# Crystals that contain cadmium: band gap and mean nearest-neighbour distance

Listed: 10 crystals that contain cadmium, with their band gap and mean nearest-neighbour distance from r2SCAN+D3(BJ) calculations in the unnamed code. Mean atomic mass: taken from the formula, not from the calculations.

| crystal | structure | band gap (eV) | mean nearest-neighbour distance (Å) | mean atomic mass (u) |
|---|---|---|---|---|
| Zn3CdO4 | Amm2 | 0.755 | 1.97 | 46.6 |
| Cd2SiGeN4 | I-4 | 1.759 | 1.89 | 47.7 |
| ScInCdO4 | R3m | 1.757 | 2.10 | 48.0 |
| CdF2 | fluorite | 3.826 | 2.33 | 50.1 |
| Zn3CdSe2S2 | R3m | 1.850 | 2.38 | 66.3 |
| Al2Cd2Se5 | P-3m1 | 1.080 | 2.49 | 74.8 |
| CdSe | P3_221 | 0.904 | 2.63 | 95.7 |
| MgZn2CdTe4 | Pm | 1.606 | 2.68 | 97.2 |
| ZnCd3Te4 | P-43m | 1.333 | 2.72 | 114.1 |
| HgCdTe2 | Cm | 0.304 | 2.82 | 142.1 |

In most cases, the crystal with the higher mean atomic mass also has the larger mean nearest-neighbour distance. Counterexample: Cd2SiGeN4 and Zn3CdO4. Mean atomic mass: 47.7 u and 46.6 u. Mean nearest-neighbour distance: 1.89 Å and 1.97 Å. So Cd2SiGeN4 has the higher mean atomic mass and yet the smaller mean nearest-neighbour distance.